### Densities of states near the Fermi level of crystals that contain selenium

For 8 crystals that contain selenium, the densities of states near the Fermi level listed here come from calculations with TASK, carried out in VASP. The geometry of each crystal came from an earlier relaxation with r2SCAN+rVV10, a method other than the one used for the values here. Unlike the other columns, the mean atomic mass needs no calculation of this kind, since it comes straight from the formula.

| crystal | mean atomic mass (u) | DOS within 0.2 eV of the Fermi level (states/eV per atom) |
|---|---|---|
| TaSn2Se4S2 (P3m1) | 88.71 | 0.25 |
| Nb2Te2SeS (P3m1) | 92.01 | 1.00 |
| Sn2Te2SeS (P3m1) | 100.61 | 0.49 |
| Hf2TaSe4S2 (P3m1) | 101.99 | 0.26 |
| TaW2Se4S2 (P3m1) | 103.18 | 0.40 |
| TaPt2Se4S2 (P3m1) | 105.68 | 0.23 |
| Cd2TeSe (P4/nmm) | 107.85 | 0.11 |
| Re2Te2SeS (P3m1) | 123.11 | 0.85 |

The highest density of states near the Fermi level in the table belongs to Nb2Te2SeS, at 1.00 states/eV per atom, while Cd2TeSe sits at the other end with 0.11 states/eV per atom. Knowing the density of states near the Fermi level of a crystal here says little about its mean atomic mass, as the two do not follow each other in any clear way.